**Band gap and minimum optical phonon frequency of crystals that contain nitrogen**

For 9 crystals that contain nitrogen, we calculated the band gap and minimum optical phonon frequency. The calculations used LAK and were carried out in VASP 6.6.1.

```json
[
  {"crystal": "YScAlN3 (P3m1)", "band gap (eV)": 1.0, "min. optical phonon at Γ (cm⁻¹)": 148.60},
  {"crystal": "YGaN2 (P-4m2)", "band gap (eV)": 1.1, "min. optical phonon at Γ (cm⁻¹)": 176.63},
  {"crystal": "AlIn2N3 (P-3m1)", "band gap (eV)": 1.8, "min. optical phonon at Γ (cm⁻¹)": 110.00},
  {"crystal": "Ca2NF (P-3m1)", "band gap (eV)": 1.6, "min. optical phonon at Γ (cm⁻¹)": -36.57},
  {"crystal": "ScAlN2 (P4/mmm)", "band gap (eV)": 1.4, "min. optical phonon at Γ (cm⁻¹)": 127.14},
  {"crystal": "ScInN2 (P4/mmm)", "band gap (eV)": 1.3, "min. optical phonon at Γ (cm⁻¹)": 133.94},
  {"crystal": "BN (wurtzite)", "band gap (eV)": 6.3, "min. optical phonon at Γ (cm⁻¹)": 492.70},
  {"crystal": "GaN (wurtzite)", "band gap (eV)": 2.5, "min. optical phonon at Γ (cm⁻¹)": 154.17},
  {"crystal": "Sc2AlN3 (P-3m1)", "band gap (eV)": 1.0, "min. optical phonon at Γ (cm⁻¹)": 179.52}
]
```

Knowing the minimum optical phonon frequency of a crystal here says little about its band gap. The minimum optical phonon frequency spans a range from -36.57 cm⁻¹ for Ca2NF to 492.70 cm⁻¹ for BN.

In the table, a negative frequency stands for an imaginary one. An imaginary frequency means the structure is not stable in this form.